Table of formation energy, volume per atom and band gap, crystals that contain magnesium

The table gives formation energy, volume per atom and band gap of 19 crystals that contain magnesium. These are calculated values, obtained with PBEsol in GPAW 26.7.0.

| crystal | structure | formation energy (eV/atom) | volume per atom (Å³) | band gap (eV) |
|---|---|---|---|---|
| MgTiTa2O8 | P2 | −2.95 | 11.0 | 2.780 |
| MgTiAl2O6 | R-3 | −2.94 | 10.0 | 3.214 |
| MgZn3O4 | Pm-3m | −1.72 | 9.6 | 1.145 |
| LiMgHBr2 | P2/m | −1.12 | 19.8 | 3.579 |
| MgZn2SeS2 | I-4m2 | −0.96 | 21.3 | 1.935 |
| Mg3Pb2As2O2 | I4/mmm | −0.95 | 18.2 | 0.000 |
| MgAl2Se4 | I-42m | −0.93 | 24.7 | 2.003 |
| MgHf2B6 | R-3m | −0.70 | 9.7 | 0.000 |
| MgPd | CsCl type | −0.70 | 15.5 | 0.000 |
| Mg2Sn2Te3Se3 | Cm | −0.48 | 26.8 | 0.000 |
| CaMgSi | Pnma | −0.46 | 22.3 | 0.000 |
| Mg8Si3Sn | Pm-3m | −0.16 | 22.1 | 0.000 |
| SrCaMg4 | P6_3mc | −0.11 | 29.0 | 0.000 |
| MgZn2 | Cmcm | −0.05 | 16.3 | 0.000 |
| MgPb3 | Cu3Au type | −0.04 | 27.8 | 0.000 |
| Li5Mg | P-62m | −0.02 | 20.2 | 0.000 |
| Mg2CdSn | F-43m | −0.02 | 22.8 | 0.000 |
| MgZnAgPb | F-43m | 0.09 | 20.5 | 0.000 |
| MgNb6In | Pm-3 | 0.13 | 18.0 | 0.000 |

In most cases, a larger band gap goes with a lower formation energy. Compare LiMgHBr2 and MgTiTa2O8. Band gap: 3.579 eV and 2.780 eV. Formation energy: −1.12 eV/atom and −2.95 eV/atom. So LiMgHBr2 has the larger band gap but the higher formation energy. MgAl2Se4 and MgZn3O4 are another exception. MgAl2Se4 has the larger band gap (2.003 eV against 1.145 eV), but its formation energy is higher (−0.93 eV/atom against −1.72 eV/atom). The 4 crystals that contain oxygen have a mean formation energy of −2.14 eV/atom. The others average −0.37 eV/atom. The formation energy ranges from −2.95 eV/atom for MgTiTa2O8 to 0.13 eV/atom for MgNb6In.